Below you will find 14 crystals that contain selenium. Their mean nearest-neighbour distance and formation energy were calculated with PBE+D3(BJ), and VASP was the program used.

| crystal | structure | mean nearest-neighbour distance (Å) | formation energy (eV/atom) |
|---|---|---|---|
| BiSb5Se6 | P3m1 | 2.8636 | -0.249 |
| NbGaSe2S2 | P3m1 | 2.4968 | -0.578 |
| Ti4Te3SeS4 | Pm | 2.4952 | -0.993 |
| VAsSe4 | P-6m2 | 2.5720 | -0.247 |
| ZrWSe2S2 | Pm | 2.5142 | -0.941 |
| HgCdSe2 | R3m | 2.6591 | -0.348 |
| NbSn2Te3Se3 | P3m1 | 2.7702 | -0.299 |
| TiMoSe4 | P-6m2 | 2.5400 | -0.821 |
| Pt3TeSe5 | Cm | 2.5439 | -0.375 |
| W2Te3Se | P-3m1 | 2.6650 | -0.169 |
| ReMoSe2S2 | C2/m | 2.4282 | -0.556 |
| Sb2Se3 | Pnma | 2.6916 | -0.267 |
| NbTeSe | P3m1 | 2.6753 | -0.631 |
| Ti2Pt3Se10 | P-3m1 | 2.5353 | -0.651 |

As a general pattern, the mean nearest-neighbour distance tends to be larger where the formation energy is higher. Some crystals may not follow it. Not every pair follows it. Compare ReMoSe2S2 and TiMoSe4: the formation energy of ReMoSe2S2 is -0.556 eV/atom, that of TiMoSe4 is -0.821 eV/atom, but for the mean nearest-neighbour distance we find 2.4282 Å for ReMoSe2S2 and 2.5400 Å for TiMoSe4, so the mean nearest-neighbour distance of ReMoSe2S2 is smaller. For a further exception, take VAsSe4 and NbSn2Te3Se3. You would expect VAsSe4, with the higher formation energy of -0.247 eV/atom against -0.299 eV/atom, to follow the trend. Its mean nearest-neighbour distance, however, is smaller: 2.5720 Å for VAsSe4 compared with 2.7702 Å for NbSn2Te3Se3.